Elastic constant C12, Debye temperature and maximum zone-centre phonon frequency without LO shift across crystals of space group R3m

What we had here were 8 crystals of space group R3m, and for each of them we calculated the elastic constant C12, Debye temperature and maximum zone-centre phonon frequency without LO shift with PET-MAD-S 1.6, using UPET 0.3.1.

```
crystal      C12 (GPa)  elastic Debye temperature (K)  max. phonon at Γ, no LO shift (cm⁻¹)
Ga2In2SbAs3         35                          253.7                                260.03
Al5As2P3            45                          463.1                                465.04
Si9Sn               48                          488.4                                503.83
AlIn4Sb2P3          38                          252.8                                354.27
NaYTeSe             19                          238.4                                206.05
Mg3Cd5SeS7          47                          235.3                                394.69
In2AuSn2Sb          39                          147.4                                135.01
CuAgBr2             34                           98.1                                171.65
```

On the whole, Debye temperature and maximum zone-centre phonon frequency without LO shift moved together here. Where the Debye temperature was higher, the maximum zone-centre phonon frequency without LO shift was mostly higher. Take Ga2In2SbAs3 and Mg3Cd5SeS7. Ga2In2SbAs3 had a higher Debye temperature (253.7 K vs. 235.3 K) but a lower maximum zone-centre phonon frequency without LO shift (260.03 cm⁻¹ vs. 394.69 cm⁻¹), which went against the trend.

The calculations said nothing about whether all of these crystals can be made. A few of them exist only on paper.